The following table collects the calculated band gap and surface energy of 11 films with (100) faces that contain lead. The calculations were carried out in GPAW at the PBE level.

| crystal | crystal structure | film | band gap (eV) | surface energy (J/m²) |
|---|---|---|---|---|
| CdPtPb(100) | P4/nmm | 9.5 Å | 0.00 | 0.528 |
| YScPb(100) | I4/mmm | 9.0 Å | 0.00 | 1.152 |
| HgPtPb4(100) | I422 | 11.3 Å | 0.00 | 0.315 |
| Pb6SeS5(100) | C2/m | 6.4 Å | 0.00 | 0.566 |
| LiBe2GePb(100) | P4/nmm | 3.9 Å | 0.00 | 0.464 |
| Ge3SnPb2(100) | I-4m2 | 4.5 Å | 0.33 | 0.445 |
| Pb3SeS2(100) | C2/m | 19.3 Å | 0.43 | 0.311 |
| Pb4TeS3(100) | C2/m | 7.1 Å | 0.44 | 0.509 |
| Pb5TeS4(100) | C2/m | 12.4 Å | 0.78 | 0.307 |
| MgBe2Pb2S5(100) | C2/m | 12.9 Å | 0.86 | 0.079 |
| Pb3TeSe2(100) | Immm | 6.4 Å | 1.19 | 0.099 |

The highest surface energy in the table belongs to YScPb(100), with 1.152 J/m², and the lowest to MgBe2Pb2S5(100), with 0.079 J/m². Crystals with a larger band gap tend to have a lower surface energy. An exception is Pb4TeS3(100) compared with HgPtPb4(100). Although Pb4TeS3(100) has the larger band gap, 0.44 eV against 0.00 eV, its surface energy of 0.509 J/m² is higher than the 0.315 J/m² of HgPtPb4(100).